Here are 15 films with (110) faces. We calculated their mean nearest-neighbour distance and surface energy with PET-MAD-S 1.6+D3(BJ), using UPET 0.3.1.

```
crystal       crystal structure    film  mean nearest-neighbour distance (Å)  surface energy (J/m²)
NbP(110)                 I4_1md   5.9 Å                                 2.45                  2.592
NbNO(110)                I4_1md   4.2 Å                                 1.88                  2.031
ScAlN2(110)              P4/mmm  10.7 Å                                 2.08                  1.571
LaSO(110)                  Cmce  10.9 Å                                 2.21                  1.163
Mg2Ge(110)         antifluorite  13.5 Å                                 2.71                  1.104
TiO2(110)              P4_2/mnm   6.4 Å                                 1.84                  0.752
BaO2(110)                I4/mmm  10.7 Å                                 1.87                  0.637
AgGaS2(110)               I-42d   6.1 Å                                 2.28                  0.634
CuInS2(110)               I-42d   3.9 Å                                 2.30                  0.583
InCuSe2(110)              I-42d   8.3 Å                                 2.41                  0.561
ZrGeTe4(110)             Cmc2_1   3.9 Å                                 2.69                  0.510
ZnTe(110)           zinc blende   6.6 Å                                 2.59                  0.506
NaBr(110)             rock salt   4.2 Å                                 2.80                  0.373
LiI(110)              rock salt  10.5 Å                                 2.85                  0.338
CsKF2(110)               P4/mmm  11.4 Å                                 2.72                  0.155
```

Now compare the mean nearest-neighbour distance with the surface energy. A larger mean nearest-neighbour distance mostly comes with a lower surface energy. Here's an exception. The mean nearest-neighbour distance of NbP(110), 2.45 Å, is larger than the 1.87 Å of BaO2(110). Even so, the surface energy of NbP(110) is higher: 2.592 J/m², where BaO2(110) has 0.637 J/m².